## Gap between filled and empty levels, change in volume per atom, substitution energy and distance to the site's neighbours of tellurium-doped crystals

For each of 8 tellurium-doped crystals, gap between filled and empty levels, change in volume per atom, substitution energy and distance to the site's neighbours are given. These were obtained with LDA, run in CP2K.

| crystal | crystal structure | defect | gap between filled and empty levels (eV) | change in volume (%) | substitution energy (eV) | mean distance to neighbours (Å) |
|---|---|---|---|---|---|---|
| GaS | R-3m | Te-doped, cell of 52 atoms | 1.362 | 1.981 | 1.2 | 2.5844 |
| Bi4Se3 | R-3m | Te-doped, cell of 28 atoms | 0.000 | 1.313 | 0.2 | 3.0307 |
| Al2SbAs | P-4m2 | Te-doped, cell of 32 atoms | 0.000 | 1.421 | 0.9 | 2.7272 |
| MoSeS | C2/m | Te-doped, cell of 24 atoms | 0.683 | 3.088 | 1.5 | 2.6850 |
| ZnS | P6_3mc | Te-doped, cell of 32 atoms | 1.594 | 2.596 | 1.6 | 2.5114 |
| CdZnS2 | P3m1 | Te-doped, cell of 36 atoms | 1.186 | 2.117 | 0.9 | 2.6204 |
| ZnCdSeS | R3m | Te-doped, cell of 28 atoms | 0.953 | 1.614 | 0.5 | 2.6306 |
| ZrSnS4 | P2/m | Te-doped, cell of 24 atoms | 0.000 | 3.379 | 1.0 | 2.9105 |

A tendency is seen: as the distance to the site's neighbours rises, the gap between filled and empty levels mostly falls. The 3 crystals that contain zinc have a mean gap between filled and empty levels of 1.244 eV, the others a mean of 0.409 eV.

Only neutral defects are treated, and their energies refer to atoms exchanged with the pure elements.